We computed surface energy, density of states near the Fermi level and work function with PBE in GPAW for 10 films with (100) faces, and the table gives the results.

```
crystal        crystal structure    film  surface energy (J/m²)  DOS within 0.2 eV of the Fermi level (states/eV per atom)  work function (eV)
MnGaNi2(100)              I4/mmm   3.8 Å                    1.7                                                        0.6                 4.3
LaRu2P2(100)              I4/mmm   8.1 Å                    1.5                                                        0.7                 4.1
CuSe2(100)                  Pnnm  12.7 Å                    0.4                                                        0.5                 5.0
VPt4Mo(100)                 C2/m  16.8 Å                    2.3                                                        1.0                 5.3
FeCoB2(100)               Pmn2_1   9.0 Å                    3.0                                                        0.6                 5.0
MgW(100)                    Cmmm  11.8 Å                    1.8                                                        0.8                 3.6
Zr2InNi2(100)             P4/mbm   7.2 Å                    1.9                                                        1.0                 3.8
PtIr(100)                   C2/m  18.0 Å                    1.8                                                        1.4                 5.5
ZrVSi(100)                P4/nmm  11.1 Å                    2.5                                                        0.8                 3.9
TiAg(100)                 P4/nmm   7.3 Å                    1.6                                                        1.0                 3.6
```

For these crystals, the surface energy does not follow the work function in any consistent way.